**Films with (10-10) faces: minimum direct gap and electron affinity**

Table entries give the minimum direct gap and electron affinity for 12 films with (10-10) faces. These values come from HSE03 calculations carried out in VASP 6.6.1. The structures were not relaxed at the level used here. They were relaxed beforehand with PBEsol.

\begin{tabular}{lrrrr}
\hline
crystal & crystal structure & film & minimum direct gap (eV) & electron affinity (eV) \\
\hline
SiC(10-10) & P6\_3mc & 5.3 Å, H-capped & 4.0 & 1.6 \\
MgO(10-10) & wurtzite & 11.4 Å & 4.2 & 2.3 \\
AlF3(10-10) & R-3c & 7.1 Å & 8.0 & 3.3 \\
Pb3SeS2(10-10) & P-3m1 & 3.7 Å & 1.2 & 3.4 \\
AlGaCu2O4(10-10) & P-3m1 & 12.6 Å & 2.7 & 3.5 \\
Al2Ga2In2Sb3As3(10-10) & – & 7 Å, Sb at the surface & 0.6 & 3.7 \\
AlAs(10-10) & wurtzite & 6.9 Å & 2.2 & 3.7 \\
CdTe(10-10) & wurtzite & 11.9 Å & 1.9 & 3.7 \\
CuH(10-10) & wurtzite & 12.2 Å & 1.8 & 3.8 \\
Al2Ga2In2As3P3(10-10) & – & 7 Å, P at the surface & 1.8 & 3.8 \\
InAs(10-10) & wurtzite & 14.9 Å & 0.9 & 4.2 \\
HgTe(10-10) & wurtzite & 12.0 Å & 0.8 & 4.3 \\
\hline
\end{tabular}

The electron affinity ranges from 1.6 eV for SiC(10-10) to 4.3 eV for HgTe(10-10). Where the electron affinity is larger, the minimum direct gap is mostly smaller. The tendency does not hold for AlAs(10-10) and Pb3SeS2(10-10). Of the two, AlAs(10-10) has the larger electron affinity, at 3.7 eV compared with 3.4 eV. Its minimum direct gap, however, is larger: 2.2 eV compared with 1.2 eV. CuH(10-10) and Al2Ga2In2Sb3As3(10-10) form a second exception. CuH(10-10) has the larger electron affinity of the two, at 3.8 eV against 3.7 eV. Its minimum direct gap, however, is larger than that of Al2Ga2In2Sb3As3(10-10), at 1.8 eV against 0.6 eV.